### Calculated surface energy, mean nearest-neighbour distance, work function and density of states near the Fermi level of films with (001) faces that contain platinum

Below are calculated values for 17 films with (001) faces that contain platinum. The table gives the surface energy, mean nearest-neighbour distance, work function and density of states near the Fermi level, computed with PBE in VASP.

| crystal | crystal structure | film | surface energy (J/m²) | mean nearest-neighbour distance (Å) | work function (eV) | DOS within 0.2 eV of the Fermi level (states/eV per atom) |
|---|---|---|---|---|---|---|
| PtBiTe(001) | P2_13 | 10.2 Å | 0.371 | 2.734 | 4.261 | 0.479 |
| PtSn4(001) | Ccce | 6.5 Å | 0.564 | 2.673 | 4.094 | 0.520 |
| BaPtAs(001) | P2_13 | 6.8 Å | 0.595 | 2.694 | 3.323 | 0.325 |
| PtSb2(001) | Pa-3 | 9.8 Å | 0.693 | 2.649 | 4.629 | 0.366 |
| CoPtSi2(001) | P2_1 | 4.8 Å | 0.745 | 2.348 | 4.910 | 0.587 |
| CoNiPt(001) | P2/m | 12.8 Å | 1.372 | 2.534 | 5.011 | 1.258 |
| PtSi(001) | Pnma | 12.0 Å | 1.436 | 2.420 | 4.716 | 0.311 |
| PdPtSi2(001) | P2_1/m | 18.2 Å | 1.535 | 2.442 | 4.677 | 0.359 |
| Pd2Pt(001) | I4/mmm | 17.8 Å | 1.552 | 2.778 | 5.034 | 2.124 |
| Pd3Pt2(001) | Immm | 7.0 Å | 1.568 | 2.713 | 4.782 | 2.083 |
| Fe2NiPt3(001) | P2/m | 19.8 Å | 1.795 | 2.652 | 5.126 | 1.028 |
| Pt(001) | fcc | 9.9 Å | 1.836 | 2.776 | 5.656 | 1.860 |
| Pt4Ir(001) | I4/m | 3.9 Å | 1.975 | 2.654 | 5.748 | 1.552 |
| Pt2Ir(001) | Immm | 4.2 Å | 2.014 | 2.706 | 5.462 | 2.718 |
| Ni3Pt(001) | C2/c | 7.3 Å | 2.034 | 2.484 | 5.087 | 1.722 |
| Pt2Mo(001) | Immm | 8.4 Å | 2.220 | 2.718 | 5.392 | 0.944 |
| VPt2(001) | Immm | 4.2 Å | 2.237 | 2.735 | 5.465 | 1.884 |

In general, a larger work function goes with a higher surface energy. CoPtSi2(001) and PdPtSi2(001) break the tendency. With 4.910 eV, CoPtSi2(001) has a larger work function than PdPtSi2(001), which has 4.677 eV. Yet the surface energy of CoPtSi2(001), 0.745 J/m², is lower than that of PdPtSi2(001), 1.535 J/m². PtSb2(001) and PdPtSi2(001) are close in work function, at 4.629 eV and 4.677 eV. In surface energy they are far apart, at 0.693 J/m² and 1.535 J/m².